# Values of formation energy and maximum atomic spin moment for crystals that contain cobalt

The table lists the formation energy and maximum atomic spin moment of 9 crystals that contain cobalt, calculated with PBEsol in GPAW. The mean atomic mass comes from the formula, not from the calculations.

```
crystal        structure  mean atomic mass (u)  formation energy (eV/atom)  max. spin moment of an atom (μB)
CoOs           CsCl type                 124.6                        0.41                              1.21
Ta4Co7Ni            C2/m                  99.6                       -0.26                              0.24
Ta3Co3SiGe2        P-62m                  99.2                       -0.49                              0.33
Co8Sb3As            P4mm                  76.0                        0.02                              1.14
MnFeCo3Ni3          P4mm                  58.0                       -0.01                              2.63
Mn2GaCo4Si        P4/mmm                  55.4                       -0.36                              2.83
AlFe2Co           P4/mmm                  49.4                       -0.13                              1.94
MnCoP               Pnma                  48.3                       -0.69                              2.49
Mg4Zn2CoNiF16        P-1                  27.1                       -2.73                              2.62
```

On the whole, the maximum atomic spin moment falls as the mean atomic mass rises, though not in every case. An exception is CoOs: its mean atomic mass is higher than that of Ta3Co3SiGe2 (124.6 u against 99.2 u), yet its maximum atomic spin moment is larger (1.21 μB against 0.33 μB). A further exception is MnFeCo3Ni3. Its mean atomic mass of 58.0 u is higher than that of AlFe2Co (49.4 u), yet its maximum atomic spin moment of 2.63 μB is larger than the 1.94 μB of AlFe2Co.